**Density of states near the Fermi level and work function of films that contain titanium: Calculated Values**

The density of states near the Fermi level and work function of 14 films that contain titanium were computed in SIESTA at the PBEsol level and are listed here.

```
crystal         crystal structure                     film  DOS within 0.2 eV of the Fermi level (states/eV per atom)  work function (eV)
HfTi2NbN4(010)               C2/m                    6.1 Å                                                      0.495               3.003
TiNi2Si3(001)                   –   8 Å, Ti at the surface                                                      0.688               4.133
Ti2CuAg(110)                 P4mm                    6.7 Å                                                      1.106               4.009
TiC(001)                        –  13 Å, Ti at the surface                                                      0.142               4.509
Ti3AlGaIn(100)                  –   8 Å, In at the surface                                                      1.230               3.895
Ti4CN3(010)                  C2/m                    6.0 Å                                                      0.509               3.301
TiGaSb(100)                  Fdd2                    5.3 Å                                                      0.839               4.360
TiSi2(001)                      –   8 Å, Ti at the surface                                                      0.776               3.544
TiTaSi2(11-20)               R-3m                    7.1 Å                                                      0.741               4.415
ZrTiSi2(010)               P2_1/m                    5.5 Å                                                      0.541               3.682
Ti2NbC3(001)                    –  13 Å, Nb at the surface                                                      0.233               3.543
TiTaSi4(110)                 C2/m                    6.8 Å                                                      0.629               3.493
TiW2(100)                    Fmmm                    7.8 Å                                                      0.959               3.359
Ti3Sn(001)                   Cmcm                    9.4 Å                                                      1.352               4.021
```

No clear link between the density of states near the Fermi level and the work function appears in these data. TiC(001) has the largest work function, 4.509 eV, while HfTi2NbN4(010) has the smallest, 3.003 eV.